## Density, Fermi velocity and elastic constant C11 across a set of elemental crystals

Listed below are density, Fermi velocity and elastic constant C11 of 6 elemental crystals. Every value was calculated with vdW-DF2 using SIESTA.

| crystal | structure | density (g/cm³) | mean Fermi velocity (×10⁵ m/s) | C11 (GPa) |
|---|---|---|---|---|
| Mg | bcc | 1.782 | 11.75 | 26.7 |
| Sr | bcc | 2.851 | 3.64 | 26.1 |
| Mg | hcp | 1.766 | 10.35 | 59.8 |
| Li | fcc | 0.602 | 7.87 | 17.1 |
| Ta | bcc | 15.752 | 5.61 | 240.9 |
| W | bcc | 17.980 | 7.68 | 469.4 |

With 17.980 g/cm³, W has the highest density in the table, while Li has the lowest, 0.602 g/cm³. A tendency is clear: where the density is higher, the elastic constant C11 is mostly higher too. Against the trend, the elastic constant C11 of Sr (26.1 GPa) is lower than that of Mg (hcp) (59.8 GPa), even though the density of Sr is higher, 2.851 g/cm³ against 1.766 g/cm³.